Computed Debye temperature, shear modulus and mean nearest-neighbour distance across crystals of space group Imm2

Below are the Debye temperature, shear modulus and mean nearest-neighbour distance for 10 crystals of space group Imm2, calculated with SevenNet-0 as implemented in SevenNet. The mean atomic mass given in the table is derived from the formula alone.

\begin{tabular}{lrrrr}
\hline
crystal & elastic Debye temperature (K) & shear modulus (GPa) & mean nearest-neighbour distance (Å) & mean atomic mass (u) \\
\hline
AlGa3InSb5 & 181 & 14.90 & 2.72 & 96 \\
TaNbAsP & 332 & 60.39 & 2.56 & 95 \\
In3AsPN & 214 & 18.19 & 2.41 & 77 \\
AlGa3InAs5 & 255 & 24.31 & 2.51 & 73 \\
Hf2Ti2NbC5 & 599 & 146.01 & 2.24 & 61 \\
Zn4Cd3O7 & 307 & 28.95 & 2.05 & 51 \\
AlGa3InP5 & 329 & 29.30 & 2.40 & 51 \\
AlGa3InN5 & 542 & 80.73 & 1.98 & 42 \\
Mg4Cd3O7 & 372 & 33.11 & 2.05 & 39 \\
NbAlO4 & 409 & 29.18 & 1.84 & 31 \\
\hline
\end{tabular}

Of all the entries, Hf2Ti2NbC5 shows the highest Debye temperature (599 K) and AlGa3InSb5 the lowest (181 K). Crystals with a higher shear modulus tend to have a higher Debye temperature as well, though the trend is not strict. The trend breaks for TaNbAsP relative to NbAlO4, where a higher shear modulus (60.39 GPa rather than 29.18 GPa) comes with a Debye temperature that is lower, namely 332 K rather than 409 K. The mean Debye temperature is 447 K over the 3 crystals that contain niobium and 314 K over the others.

These results do not show whether each crystal can be made in practice, and some of them exist only on paper.